### Results for crystals that contain lead: formation energy and mean nearest-neighbour distance

We ran rVV10 calculations in the unnamed plane-wave code for 9 crystals that contain lead. The table gives the resulting formation energy and mean nearest-neighbour distance for each of them.

```
crystal,formation energy (eV/atom),mean nearest-neighbour distance (Å)
ScTaPb2O6 (Pmm2),-2.5543,2.0763
SrPb3O4 (Pm),-1.6559,2.3360
SnPbO2 (P4mm),-1.3534,2.2807
MnPbCl6 (Pmma),-0.9490,2.5970
Cd3PbO4 (I4mm),-0.9461,2.2681
PbS (rock salt),-0.6996,3.0151
Ge2SnPbSe3S (Cm),-0.4064,2.6399
GePbSe2 (Pmn2_1),-0.3964,2.8535
Ge2Pb2Te3Se3 (Cm),-0.1508,2.8304
```

Of all crystals here, ScTaPb2O6 comes out with the smallest mean nearest-neighbour distance, 2.0763 Å. At the other end is PbS, with 3.0151 Å. In most cases, the crystal with the higher formation energy also has the larger mean nearest-neighbour distance. Cd3PbO4 and SrPb3O4 go against this tendency. With a formation energy of −0.9461 eV/atom, Cd3PbO4 is above SrPb3O4 (−1.6559 eV/atom), while the mean nearest-neighbour distance of Cd3PbO4, 2.2681 Å, is smaller than that of SrPb3O4, 2.3360 Å. The tendency also breaks down for Ge2Pb2Te3Se3 and PbS. Although Ge2Pb2Te3Se3 has a higher formation energy than PbS, −0.1508 eV/atom versus −0.6996 eV/atom, its mean nearest-neighbour distance of 2.8304 Å is smaller than the 3.0151 Å of PbS.